Computed formation energy, density and band gap for a set of crystals that contain gallium

Every value in the table below is a calculated one: GPAW 26.7.0 was used with RPBE to obtain the formation energy, density and band gap of 15 crystals that contain gallium.

```
crystal,formation energy (eV/atom),density (g/cm³),band gap (eV)
Al5GaP6 (Pmm2),-0.5943,2.523,1.8
GaInN2 (R-3m),0.3633,7.617,0.4
GaAlN2 (P3m1),-0.7130,4.443,2.5
LuAlGaN3 (Imm2),-0.6569,7.861,1.3
AlGaIn2O6 (P-6m2),-1.7808,5.854,1.5
LuYGaN3 (Imm2),-0.8796,7.911,1.1
GaP (R-3m),-0.2830,3.801,0.9
GaAlN2 (Pmn2_1),-0.7181,4.451,2.5
GaP (rock salt),0.0028,4.723,0.0
Ga2Fe (P4/mmm),-0.0911,6.940,0.0
ScAlGaBP4 (P1),-0.3962,2.884,0.9
Ga2InSbP2 (P3m1),-0.2512,4.572,0.0
ScAlGaBP4 (Pm),-0.4090,2.902,0.8
GaP (Pa-3),-0.2328,4.172,0.2
AlGa2BP4 (Pm),-0.2982,3.292,0.8
```

Crystals with a larger band gap tend to have a lower formation energy, although the trend is not strict. Al5GaP6 and LuYGaN3 are an example that does not fit. Although the band gap of Al5GaP6 is larger (1.8 eV, versus 1.1 eV for LuYGaN3), its formation energy is higher (−0.5943 eV/atom, versus −0.8796 eV/atom). Measured band gaps are usually larger than those calculated with RPBE.